The following values are calculated, not measured: formation energy, shear modulus and mean nearest-neighbour distance for 19 crystals that contain tantalum, obtained with PET-OMat-S in UPET 0.3.1.

\begin{tabular}{lrrr}
\hline
crystal & formation energy (eV/atom) & shear modulus (GPa) & mean nearest-neighbour distance (Å) \\
\hline
TaCu3Te2S2 (Cmm2) & -0.45 & 21.61 & 2.4108 \\
HfTa3Si4 (Pmm2) & -0.30 & 56.54 & 2.6702 \\
Ta2GeTe (Imm2) & -0.04 & 65.67 & 2.6882 \\
Ta3Nb3Sb2 (R32) & -0.17 & 66.78 & 2.7366 \\
Ti2TaAl8W (Imm2) & -0.27 & 68.86 & 2.7034 \\
HfTaC2 (P-6m2) & -0.60 & 76.17 & 2.1763 \\
TaMo3CN (Cm) & -0.29 & 80.03 & 2.1231 \\
TaNbRu2 (P2/m) & -0.29 & 80.72 & 2.6445 \\
TaNbAsP (Pmm2) & -0.77 & 100.24 & 2.5646 \\
TaNb2P3 (Cm) & -0.96 & 110.30 & 2.5416 \\
YTaBe2Si2 (P-3m1) & -0.52 & 112.84 & 2.3770 \\
TaW5 (Cmmm) & -0.04 & 119.47 & 2.7528 \\
TaNbMoSi6 (P2) & -0.48 & 132.71 & 2.5636 \\
Ta2Nb2C3N (P3m1) & -0.66 & 137.83 & 2.2189 \\
TaNbVN3 (P-6) & -1.02 & 140.66 & 2.0587 \\
TaMo5N6 (Cm) & -0.54 & 152.90 & 2.1783 \\
Ta4W2CN5 (Pm) & -0.80 & 163.66 & 2.0744 \\
Ta8NbWC10 (P2/m) & -0.54 & 173.12 & 2.2267 \\
Ta4VC5 (R-3m) & -0.59 & 183.11 & 2.1982 \\
\hline
\end{tabular}

For TaNb2P3 the mean nearest-neighbour distance is 2.5416 Å, and for TaNbMoSi6 it is 2.5636 Å, so the two are close. Their formation energies, however, are -0.96 eV/atom and -0.48 eV/atom. On the whole, the formation energy follows the mean nearest-neighbour distance: where the mean nearest-neighbour distance is larger, the formation energy is usually higher too.

An exception is TaNbAsP: its mean nearest-neighbour distance (2.5646 Å) is larger than that of TaMo3CN (2.1231 Å), yet its formation energy (-0.77 eV/atom) is lower than that of TaMo3CN (-0.29 eV/atom). TaNb2P3 and TaMo5N6 form a further exception: TaNb2P3 has the larger mean nearest-neighbour distance (2.5416 Å against 2.1783 Å), yet its formation energy of -0.96 eV/atom is lower than the -0.54 eV/atom of TaMo5N6.